## Maximum atomic spin moment and Fermi velocity of crystals that contain iron

Calculated maximum atomic spin moment and Fermi velocity of 13 crystals that contain iron (LDA, Quantum ESPRESSO 7.5). The crystal structures had been relaxed with PBE before these calculations. The formula alone gives the mean atomic mass. It is not a calculated result.

| crystal | structure | mean atomic mass (u) | max. spin moment of an atom (μB) | mean Fermi velocity (×10⁵ m/s) |
|---|---|---|---|---|
| FeN | NiAs type | 35 | 1.5 | 3.457 |
| GaFe3 | Fm-3m | 59 | 2.4 | 2.498 |
| FeNi | R-3m | 57 | 2.5 | 3.412 |
| FeCo2 | I4/mmm | 58 | 2.5 | 3.667 |
| FeNi2 | I4/mmm | 58 | 2.6 | 3.407 |
| ZnFeNi2 | Pmmm | 60 | 2.7 | 3.496 |
| FeCo2Ge | Heusler | 62 | 2.8 | 2.496 |
| FeCoPd | I4mm | 74 | 2.8 | 2.786 |
| Fe2Pd | P-3m1 | 73 | 2.8 | 2.437 |
| AlFeAsN | P3m1 | 43 | 2.8 | 2.824 |
| FePt | R-3m | 125 | 2.9 | 4.069 |
| MnFeNiPt | P4mm | 91 | 3.3 | 1.342 |
| FePd3 | Cu3Au type | 94 | 3.3 | 2.798 |

Crystals with a larger maximum atomic spin moment mostly have a higher mean atomic mass. AlFeAsN is an exception: its maximum atomic spin moment is larger than that of GaFe3 (2.8 μB against 2.4 μB), yet its mean atomic mass is lower (43 u against 59 u).